### The effective electron mass and minimum direct gap of single layers

This section treats 8 single layers. The table gives their effective electron mass and minimum direct gap, each computed with r2SCAN+D3(BJ) in VASP. We take the crystal structures from relaxations carried out beforehand with PBE+D3(BJ).

```
crystal        electron mass (mₑ)  minimum direct gap (eV)
SnS2                         0.38                    2.161
InTe                         0.35                    2.140
PbO                          0.33                    2.848
AlGaIn2Te2Se2                0.22                    1.601
BiTeCl                       0.16                    2.221
Bi2Se3                       0.13                    1.570
Bi2Sb4Te3Se6                 0.12                    1.312
As2Te3                       0.12                    1.009
```

The mean effective electron mass is 0.14 mₑ among the 3 crystals that contain bismuth and 0.28 mₑ among the others. The effective electron mass and the minimum direct gap largely move together: where the effective electron mass is larger, the minimum direct gap is usually larger too. One exception concerns SnS2 and PbO: SnS2 has the larger effective electron mass, 0.38 mₑ compared with 0.33 mₑ, but its minimum direct gap, 2.161 eV, is smaller than the 2.848 eV of PbO.